**Table of volume per atom and net spin moment per atom for crystals of space group P321**

This table holds volume per atom and net spin moment per atom for 10 crystals of space group P321, each obtained from PBE+U calculations run in VASP.

```
crystal,volume per atom (Å³),net moment per atom (μB)
Fe2Si4Pb3O14,12.93,0.00
Ba3NiGe5O14,14.84,0.09
Ba3CoGe5O14,14.95,0.13
LiFeCoF6,11.43,0.22
YCoAgF6,15.16,0.33
LiFeNiF6,11.19,0.33
RbFeSe2O8,17.52,0.42
VNiAgF6,13.04,0.44
La3Cr5PbO14,13.94,0.65
MnCrAgF6,13.69,0.89
```

MnCrAgF6 has the largest net spin moment per atom in the table, 0.89 μB, and Fe2Si4Pb3O14 the smallest, 0.00 μB. Volume per atom and net spin moment per atom look unrelated across these entries.